## Mean nearest-neighbour distance and elastic constant C11 across a set of crystals that contain silver

We start from 9 crystals that contain silver. For each of them the table gives the mean nearest-neighbour distance and elastic constant C11, calculated at the PBE+D3(BJ) level with CP2K 2026.2.

| crystal | mean nearest-neighbour distance (Å) | C11 (GPa) |
|---|---|---|
| SrAgAs (P6_3/mmc) | 2.8520 | 131.3 |
| LiAlAg2 (Heusler) | 2.6913 | 114.0 |
| Ag2O (Pn-3m) | 2.0660 | 76.7 |
| LiInAg2 (Heusler) | 2.8223 | 82.2 |
| LiAgSe (half-Heusler) | 2.6581 | 72.7 |
| Ag2Bi3 (P-3m1) | 3.0236 | 73.9 |
| AgBr (zinc blende) | 2.6950 | 32.8 |
| ZnAg (CsCl type) | 2.7094 | 119.7 |
| LiAgTe (half-Heusler) | 2.8180 | 57.0 |

The elastic constant C11 is highest for SrAgAs, at 131.3 GPa, and lowest for AgBr, at 32.8 GPa. Knowing the mean nearest-neighbour distance of a crystal here tells us little about its elastic constant C11.